### Computed minimum direct gap and ionisation energy for films that contain aluminium

For 13 films that contain aluminium, the table gives the minimum direct gap and ionisation energy as obtained from revPBE calculations carried out with SIESTA 5.4.2. The atomic positions and cell shapes had already been relaxed with PBEsol before the present calculations.

```
crystal             crystal structure                     film  minimum direct gap (eV)  ionisation energy (eV)
GaAlN2(11-20)                    P3m1                    6.3 Å                     2.41                   5.653
ScZnAlO4(11-20)                   R3m                    8.0 Å                     3.46                   5.612
GaAl3N4(11-20)                   P3m1                    7.8 Å                     2.56                   5.471
AlAs(10-10)                  wurtzite                   10.4 Å                     1.76                   5.180
Al2GaIn3As3P3(010)                 Cm                   18.4 Å                     1.46                   5.034
AlGaInAs3(010)                     Cm                    8.2 Å                     1.37                   4.934
Y3AlO6(010)                        Cm                    3.5 Å                     3.26                   4.896
VAlC2(11-20)                   P6_3mc                    8.2 Å                     0.45                   4.191
ScAlInN3(11-20)                  P3m1                    7.8 Å                     0.39                   3.714
Sc3AlIn2N6(100)                  C2/m                   14.3 Å                     0.45                   3.551
ScAlN2(010)                      C2/m                    7.6 Å                     0.80                   3.447
Al3Ga10C2(0001)                     –  12 Å, Al at the surface                     0.37                   3.285
YSc2AlN4(010)                      Cm                    7.9 Å                     0.58                   2.780
```

The largest minimum direct gap in the table belongs to ScZnAlO4(11-20) (3.46 eV), the smallest to Al3Ga10C2(0001) (0.37 eV). On the whole, the minimum direct gap is larger where the ionisation energy is higher.

AlAs(10-10) and Y3AlO6(010) go against this trend. AlAs(10-10) has the higher ionisation energy of the two (5.180 eV against 4.896 eV), yet its minimum direct gap, 1.76 eV, is smaller than that of Y3AlO6(010), 3.26 eV. One more exception involves ScAlInN3(11-20) and YSc2AlN4(010). If we compare the two, the ionisation energy of ScAlInN3(11-20) is higher, 3.714 eV against 2.780 eV. Its minimum direct gap, however, is smaller: 0.39 eV for ScAlInN3(11-20) and 0.58 eV for YSc2AlN4(010).